# A table of crystals of two elements with density, volume per atom and formation energy

Here are 9 crystals of two elements. We calculated their density, volume per atom and formation energy with r2SCAN+rVV10, using VASP 6.6.1. Don't count the mean atomic mass as a result. It comes from the formula alone.

```
crystal,density (g/cm³),volume per atom (Å³),mean atomic mass (u),formation energy (eV/atom)
SnS (zinc blende),3.7,33.46,75,-0.122
Se2C (Pna2_1),3.2,29.29,57,0.680
LaGa6 (Pm-3m),4.8,27.78,80,0.223
Ge5Sn3 (P-43m),5.5,27.04,90,0.042
Sn6S (P-31c),6.9,25.50,106,0.029
Ti3Al (P6_3/mmc),4.3,16.45,43,-0.307
SnO (rock salt),6.9,16.19,67,-0.863
SeO2 (P2_12_12_1),4.3,14.13,37,-0.767
TaN (WC type),15.0,10.77,97,-1.430
```

For the volume per atom, the two ends are SnS at 33.46 Å³ and TaN at 10.77 Å³. Put the formation energy next to the volume per atom. Mostly, when one goes up, so does the other. But look at LaGa6 and SnS. LaGa6 has the higher formation energy, 0.223 eV/atom against -0.122 eV/atom. Yet its volume per atom is smaller: 27.78 Å³ against 33.46 Å³.